Calculated refractive index, transverse speed of sound and longitudinal speed of sound for crystals that contain lithium

Listed here are 9 crystals that contain lithium together with their refractive index, transverse speed of sound and longitudinal speed of sound. The values were computed with PBEsol in VASP 6.6.1.

```
crystal,long-wavelength refractive index,transverse speed of sound (km/s),longitudinal speed of sound (km/s)
Li8SO3 (Pm-3m),1.83,4.875,8.146
Li3AlGa2O6 (C2/m),1.88,4.401,7.493
Li8SeO3 (Pm-3m),1.88,3.806,6.664
Li8SnO6 (P6_3cm),1.80,3.776,6.590
LiNbO3 (C2/m),2.09,3.094,5.700
Li2LuYF8 (I-4),1.54,2.551,5.090
LiInS2 (I4_1/amd),2.82,2.955,4.949
LiYSe2 (R-3m),2.68,2.442,4.191
LiHgAs3O6 (R3),2.03,1.619,2.985
```

The highest longitudinal speed of sound in the table is that of Li8SO3, at 8.146 km/s, and the lowest is that of LiHgAs3O6, at 2.985 km/s. The data show that a higher longitudinal speed of sound is usually found alongside a higher transverse speed of sound. An exception is found in LiInS2 and Li2LuYF8: the transverse speed of sound of LiInS2 is higher (2.955 km/s against 2.551 km/s), but its longitudinal speed of sound of 4.949 km/s is lower than the 5.090 km/s of Li2LuYF8. The 6 crystals that contain oxygen have a mean longitudinal speed of sound of 6.263 km/s. The others have a mean of 4.743 km/s.